For this table we calculated the formation energy, volume per atom and density of states near the Fermi level of 7 crystals of space group Pm that contain selenium, using PBE+D3(BJ) as implemented in GPAW. No calculation was needed for the mean atomic mass, because it is set by the formula of each crystal.

\begin{tabular}{lrrrr}
\hline
crystal & formation energy (eV/atom) & volume per atom (Å³) & DOS within 0.2 eV of the Fermi level (states/eV per atom) & mean atomic mass (u) \\
\hline
TiSnSeS3 & -0.8525 & 21.16 & 0.227 & 57.0 \\
ZrVSe2S2 & -1.1167 & 20.13 & 0.482 & 60.7 \\
GaAsSe2S2 & -0.1928 & 20.67 & 0.490 & 61.1 \\
TiVSe3S & -0.9643 & 19.01 & 0.523 & 61.3 \\
HfTaSe2S2 & -1.2226 & 21.07 & 0.344 & 96.9 \\
ZrHfTe2Se2 & -1.0959 & 26.39 & 0.219 & 113.8 \\
ZrPtTe2Se2 & -0.7241 & 23.94 & 0.155 & 116.6 \\
\hline
\end{tabular}

There is a general trend in the table for the density of states near the Fermi level to be lower where the volume per atom is larger. One exception is GaAsSe2S2. Its volume per atom is larger than that of ZrVSe2S2 (20.67 Å³ against 20.13 Å³), yet its density of states near the Fermi level is higher (0.490 states/eV per atom against 0.482 states/eV per atom). If you split the table, the 3 crystals that contain zirconium come to a mean volume per atom of 23.49 Å³, compared with 20.48 Å³ for the rest. At the upper end of the volume per atom range is ZrHfTe2Se2, with 26.39 Å³. At the lower end is TiVSe3S, with 19.01 Å³. Not all of these crystals are necessarily makeable, and calculations like these cannot settle that. Some exist only on paper.